Calculations with PBEsol in the unnamed plane-wave code have given us the net spin moment per atom and maximum zone-centre phonon frequency without LO shift of 8 crystals that contain ruthenium, which are set out in the table below. The mean atomic mass in the table is not a result of the calculations but follows directly from the formula.

```
crystal               mean atomic mass (u)  net moment per atom (μB)  max. phonon at Γ, no LO shift (cm⁻¹)
CoRu2Sn (Heusler)                       95                     0.698                                227.97
AlCoCuRu (P4mm)                         63                     0.401                                322.38
Al6Co3PtRu2 (P4/mmm)                    61                     0.034                                394.89
Ni2Ru2SiGe (P4mm)                       70                     0.233                                413.97
La2Fe3Ru3Si4 (P2/m)                     72                     0.324                                449.74
Sr2RuSnO6 (I4/m)                        49                     0.200                                722.37
ZrRu2PbO6 (P4/mmm)                      60                     0.103                                729.55
Sr2ZrRuO6 (I4/m)                        46                     0.200                                801.27
```

Among these crystals, Sr2ZrRuO6 has the highest maximum zone-centre phonon frequency without LO shift, at 801.27 cm⁻¹, while CoRu2Sn has the lowest, at 227.97 cm⁻¹. The table suggests that a higher mean atomic mass goes, more often than not, with a lower maximum zone-centre phonon frequency without LO shift. This tendency does not hold everywhere. La2Fe3Ru3Si4 has a higher mean atomic mass than AlCoCuRu (72 u against 63 u), yet its maximum zone-centre phonon frequency without LO shift of 449.74 cm⁻¹ is higher than the 322.38 cm⁻¹ of AlCoCuRu. The 3 crystals that contain oxygen have a mean maximum zone-centre phonon frequency without LO shift of 751.06 cm⁻¹, against 361.79 cm⁻¹ for the remaining ones.